Tabulated lattice parameter c, mean nearest-neighbour distance and Debye temperature for crystals of space group I-42d that contain aluminium

The table below lists the lattice parameter c, mean nearest-neighbour distance and Debye temperature of 6 crystals of space group I-42d that contain aluminium. All values were calculated with PET-OMat-S using UPET.

| crystal | c (Å) | mean nearest-neighbour distance (Å) | elastic Debye temperature (K) |
|---|---|---|---|
| AlCuTe2 | 12.0662 | 2.6139 | 224 |
| LaY3Al8 | 15.9019 | 2.9464 | 437 |
| LiAlTe2 | 11.9772 | 2.6824 | 196 |
| AlGaBi2 | 12.9463 | 2.7990 | 186 |
| AlAgTe2 | 12.2214 | 2.6985 | 188 |
| LiAlS2 | 10.3044 | 2.3176 | 420 |

No clear relation between the Debye temperature and the mean nearest-neighbour distance can be discerned in this table. The 3 crystals that contain tellurium have a mean Debye temperature of 203 K, while the mean for the remaining crystals is 348 K.